Table: minimum direct gap and effective electron mass for crystals that contain zirconium

The following table gives the minimum direct gap and effective electron mass of 8 crystals that contain zirconium. Every value in it was calculated with PBE in PySCF. The crystal structures had been relaxed beforehand with a different method, PBEsol.

```
crystal           minimum direct gap (eV)  electron mass (mₑ)
Zr3HfO8 (P-43m)                     4.283                 1.2
BaZr2PbO6 (Pmm2)                    3.626                 0.6
ZrGeO4 (P4/nbm)                     3.585                 1.0
Li2ZrN2 (P-3m1)                     2.397                 0.7
ZrSnO3 (P4mm)                       2.083                 0.3
ZrGeO4 (Cmmm)                       1.306                 0.4
Zr3HfS8 (P-43m)                     0.905                 0.4
ZrSiC2 (P6_3mc)                     0.895                 0.5
```

On the whole, crystals with a larger effective electron mass also have a larger minimum direct gap, though the rule is not strict. Not every pair fits. For ZrSiC2 and ZrSnO3 the effective electron mass is 0.5 mₑ and 0.3 mₑ, the minimum direct gap 0.895 eV and 2.083 eV, so ZrSiC2 has the smaller minimum direct gap in spite of its larger effective electron mass. I find the largest effective electron mass for Zr3HfO8, at 1.2 mₑ, and the smallest for ZrSnO3, at 0.3 mₑ.